**Crystals that contain potassium: band gap and volume per atom**

The 7 crystals that contain potassium in the table come with their band gap and volume per atom. These are PW91 results from GPAW.

| crystal | band gap (eV) | volume per atom (Å³) |
|---|---|---|
| K5AgTe3 (P-62m) | 1.216 | 44.303 |
| CsKCl2 (P4/mmm) | 4.656 | 38.802 |
| K5AgSe3 (P-62m) | 1.086 | 37.199 |
| K5AgS3 (P-62m) | 1.184 | 33.387 |
| K2PdF4 (I4/mmm) | 0.000 | 17.825 |
| KNaTa2O6 (R3) | 4.480 | 14.527 |
| KZnF3 (cubic perovskite) | 3.735 | 13.810 |

Knowing the band gap tells little about the volume per atom here. One element moves down its group in K5AgS3 33.387 Å³, K5AgSe3 37.199 Å³, K5AgTe3 44.303 Å³. Each step raises the volume per atom. The volume per atom ranges from 13.810 Å³ for KZnF3 to 44.303 Å³ for K5AgTe3.